Calculations with LDA in VASP 6.6.1 give the volume per atom and density of states near the Fermi level shown here. The set holds 9 crystals of space group Cmmm. One column is different. The mean atomic mass comes from the formula, not from the calculations.

| crystal | mean atomic mass (u) | volume per atom (Å³) | DOS within 0.2 eV of the Fermi level (states/eV per atom) |
|---|---|---|---|
| Hf2W | 180 | 18.4 | 1.3 |
| Mn2FePd3 | 81 | 13.2 | 1.1 |
| CoPt3O6 | 74 | 10.7 | 0.3 |
| In3Ni2Cu | 88 | 16.6 | 0.4 |
| Zr2W | 122 | 18.9 | 1.3 |
| VCoSe4 | 71 | 18.1 | 0.8 |
| ZrV2W3 | 124 | 15.2 | 0.9 |
| Al4Ni3Pt | 60 | 12.1 | 0.4 |
| Mn2FeNi3 | 57 | 10.1 | 1.5 |

There is a tendency here. Crystals with a larger volume per atom mostly show a higher mean atomic mass too. Not every crystal fits. VCoSe4 has a larger volume per atom than Mn2FePd3 (18.1 Å³ against 13.2 Å³), but a lower mean atomic mass (71 u against 81 u). Compare Hf2W with VCoSe4. Their volume per atom values, 18.4 Å³ and 18.1 Å³, nearly match. Their mean atomic mass values, 180 u and 71 u, clearly do not. A mean volume per atom of 17.5 Å³ holds for the 3 crystals that contain tungsten. The remaining crystals average 13.5 Å³.